**Single layers and their band gap and mean nearest-neighbour distance**

For 16 single layers, the table gives the band gap and mean nearest-neighbour distance. These values come from calculations with r2SCAN+rVV10, carried out in the unnamed code.

\begin{tabular}{lrr}
\hline
crystal & band gap (eV) & mean nearest-neighbour distance (Å) \\
\hline
ReWO6 & 0.0 & 1.7938 \\
AlGa2N3 & 3.1 & 1.8043 \\
MgGeSn2O4 & 2.7 & 2.0134 \\
CuSn3O4 & 0.0 & 2.0456 \\
BSb & 0.4 & 2.1412 \\
Hf4BrN4Cl3 & 2.6 & 2.2889 \\
AgBiP2Se6 & 1.8 & 2.3276 \\
Ti2Te2C & 0.0 & 2.3762 \\
ReWTeS3 & 0.0 & 2.4349 \\
MoSe2 & 1.6 & 2.5265 \\
TaMoSe4 & 0.0 & 2.5551 \\
PbSnS2 & 1.7 & 2.5975 \\
GeSnTeSe & 1.1 & 2.6617 \\
Ge2Sn2Te3Se & 1.0 & 2.7120 \\
GeBi2Te3Se & 1.0 & 2.9599 \\
Bi2Te3 & 1.3 & 3.0926 \\
\hline
\end{tabular}

With mean nearest-neighbour distances of 2.5265 Å and 2.5551 Å, MoSe2 and TaMoSe4 are nearly level, whereas their band gaps of 1.6 eV and 0.0 eV are not. If we set the mean nearest-neighbour distance against the band gap, no clear pattern emerges for these crystals.